# Computed surface energy and mean nearest-neighbour distance of selected films that contain titanium

The data set contains 8 films that contain titanium. For each, the surface energy and mean nearest-neighbour distance were calculated with PBEsol, using the unnamed plane-wave code.

| crystal | crystal structure | film | surface energy (J/m²) | mean nearest-neighbour distance (Å) |
|---|---|---|---|---|
| TiNb2Mo3(110) | P4/mmm | 9.0 Å | 2.6 | 2.66 |
| TiTaSi4(010) | Amm2 | 7.1 Å | 2.0 | 2.47 |
| Ti2Al3Co3(11-20) | R3m | 4.1 Å | 1.7 | 2.41 |
| TiAl2W3C2(11-20) | P3m1 | 6.0 Å | 2.9 | 2.20 |
| TiC(001) | rock salt | 12.9 Å | 1.9 | 2.11 |
| Zr2Ti2VN5(010) | Imm2 | 4.4 Å | 1.4 | 2.09 |
| K2TiF6(10-10) | P-3m1 | 9.9 Å | 0.2 | 2.06 |
| TiNbO4(100) | Cmmm | 9.9 Å | 1.0 | 1.92 |

Of the crystals listed, TiAl2W3C2(11-20) has the highest surface energy (2.9 J/m²) and K2TiF6(10-10) the lowest (0.2 J/m²). Crystals with a higher surface energy tend to have a larger mean nearest-neighbour distance as well, although the relation is not strict. One case that departs from this is TiAl2W3C2(11-20), whose surface energy of 2.9 J/m² exceeds the 2.0 J/m² of TiTaSi4(010), while its mean nearest-neighbour distance of 2.20 Å is smaller than the 2.47 Å of TiTaSi4(010).